Table of electron affinity, minimum direct gap and surface energy for films with (11-20) faces that contain selenium

Listed here are 10 films with (11-20) faces that contain selenium with their electron affinity, minimum direct gap and surface energy, as calculated with PBEsol in VASP.

```
crystal             crystal structure    film  electron affinity (eV)  minimum direct gap (eV)  surface energy (J/m²)
Cd2Hg2Te3Se(11-20)               P3m1   4.5 Å                     3.6                     1.79                   0.16
AlCdAsSe(11-20)                   R3m   6.2 Å                     4.4                     1.12                   0.56
ZnCdTeSe(11-20)                  P3m1   8.5 Å                     3.9                     1.57                   0.15
Zn3TeSeS(11-20)                  P3m1   6.0 Å                     3.7                     1.98                   0.36
Sn5Se4S(11-20)                   R-3m   8.4 Å                     3.9                     0.75                   0.31
Ge2TeSe(11-20)                    R3m   8.2 Å                     4.2                     0.70                   0.32
MgZnSeS(11-20)                   P3m1  10.0 Å                     3.6                     2.46                   0.45
ScInSe3(11-20)               P6_3/mmc   4.3 Å                     4.2                     1.50                   0.27
AlInSe3(11-20)                    R3c  13.3 Å                     5.1                     0.86                   0.41
Zn4Se3S(11-20)                    R3m   5.9 Å                     3.7                     2.08                   0.45
```

The surface energy ranges from 0.15 J/m² for ZnCdTeSe(11-20) to 0.56 J/m² for AlCdAsSe(11-20). In this table the minimum direct gap and the surface energy show no clear relation. Taking only the 4 crystals that contain tellurium, I get a mean surface energy of 0.25 J/m². For the rest the mean is 0.41 J/m².